This entry lists 10 crystals of space group R3m together with their volume per atom and maximum zone-centre phonon frequency without LO shift, which I obtained from rVV10 calculations in VASP.

```
crystal     volume per atom (Å³)  max. phonon at Γ, no LO shift (cm⁻¹)
MoTe2                       26.8                                   268
MoSe2                       21.4                                   326
GeSb2Te2S2                  28.4                                   223
WTe2                        27.0                                   226
GaSe                        25.7                                   287
Al2SbAs                     27.3                                   340
Si2GeSn                     25.6                                   363
InSe                        30.8                                   211
NbTe2                       28.1                                   223
MoS2                        18.4                                   441
```

I see the maximum zone-centre phonon frequency without LO shift and the volume per atom moving in opposite directions in most cases: a crystal with a higher maximum zone-centre phonon frequency without LO shift usually has a smaller volume per atom. Al2SbAs does not fit this: its maximum zone-centre phonon frequency without LO shift is higher than that of MoTe2 (340 cm⁻¹ against 268 cm⁻¹), yet its volume per atom is larger (27.3 Å³ against 26.8 Å³). For the 3 entries that contain molybdenum, the mean volume per atom comes to 22.2 Å³, compared with 27.6 Å³ for all others. The largest volume per atom here belongs to InSe, at 30.8 Å³. At the other end is MoS2, with 18.4 Å³. I find the volume per atom increasing at every step of the series MoS2 18.4 Å³, MoSe2 21.4 Å³, MoTe2 26.8 Å³.